Crystals that contain lutetium: Debye temperature and shear modulus

Listed below are 6 crystals that contain lutetium together with their Debye temperature and shear modulus. The values come from PBEsol calculations performed in the unnamed plane-wave code.

| crystal | elastic Debye temperature (K) | shear modulus (GPa) |
|---|---|---|
| LaLuSe3 (Pnma) | 223 | 27.6 |
| Cs3LaLu2S6 (C2/m) | 241 | 25.9 |
| Lu2O3 (P-4m2) | 315 | 48.4 |
| ThLuAl6 (P-6m2) | 346 | 47.8 |
| Lu2GaInO6 (P-6m2) | 406 | 66.4 |
| Lu3Si5N9O (Pbcm) | 605 | 110.6 |

A higher Debye temperature usually goes with a higher shear modulus in this table. Cs3LaLu2S6 and LaLuSe3 run counter to this tendency. Cs3LaLu2S6 has the higher Debye temperature of the two, 241 K against 223 K, but a lower shear modulus, 25.9 GPa against 27.6 GPa.